This table holds the minimum direct gap, ionisation energy and electron affinity of 6 films with (010) faces. The numbers come from PBEsol+D3 calculations run in SIESTA. Before these calculations, the structures were relaxed with a different method, r2SCAN.

```
crystal           crystal structure    film  minimum direct gap (eV)  ionisation energy (eV)  electron affinity (eV)
LaAsTe(010)                    Pnma   4.1 Å                     0.52                   4.976                    4.54
La3SiI5(010)                    P-1   8.7 Å                     0.56                   4.026                    3.47
GaIn4Sb3As2(010)                 Cm   6.7 Å                     0.61                   4.680                    4.37
Zn5HgTe6(010)                    Cm  13.0 Å                     1.47                   5.161                    3.69
Mg3ZnCd2Te6(010)                 Cm   6.8 Å                     2.06                   5.380                    3.32
Al2PN(010)                       Cm  10.4 Å                     2.52                   5.509                    3.14
```

- Al2PN(010) has the smallest electron affinity of all entries. LaAsTe(010) has the largest electron affinity.
- Crystals with a larger electron affinity tend to have a smaller minimum direct gap.
- Not all crystals follow it. GaIn4Sb3As2(010) has a larger electron affinity than La3SiI5(010), 4.37 eV versus 3.47 eV. Its minimum direct gap, however, is larger: 0.61 eV versus 0.56 eV.